# Calculated substitution energy and distance to the site's neighbours across aluminium-doped crystals that contain carbon

Calculations with MACE-MPA-0 in MACE supplied the substitution energy and distance to the site's neighbours shown here for 9 aluminium-doped crystals that contain carbon.

```
crystal,crystal structure,defect,substitution energy (eV),mean distance to neighbours (Å)
SiC,zinc blende,"Al-doped, cell of 54 atoms",0.538,1.99
WSiC2,R3m,"Al-doped, cell of 28 atoms",0.368,2.00
Si5SnC6,Cm,"Al-doped, cell of 48 atoms",-2.341,2.02
Si4SnC5,Cm,"Al-doped, cell of 30 atoms",0.218,2.03
TiSi4C5,Cm,"Al-doped, cell of 30 atoms",0.674,2.05
Sn2PbC3,P3m1,"Al-doped, cell of 24 atoms",-0.802,2.09
TaSiC2,R3m,"Al-doped, cell of 28 atoms",-0.333,2.10
HfSiC2,R3m,"Al-doped, cell of 28 atoms",0.031,2.20
SnGeSiC,P6_3mc,"Al-doped, cell of 32 atoms",0.671,2.49
```

In this set, knowing the distance to the site's neighbours of a crystal says little about its substitution energy. Among all entries, Al-doped TiSi4C5 shows the highest substitution energy (0.674 eV) and Al-doped Si5SnC6 the lowest (-2.341 eV). Al-doped Si5SnC6 and Al-doped Si4SnC5 have nearly the same distance to the site's neighbours (2.02 Å and 2.03 Å) but clearly different substitution energy: -2.341 eV against 0.218 eV. Neutral defects only, with energies for atoms exchanged with the pure elements.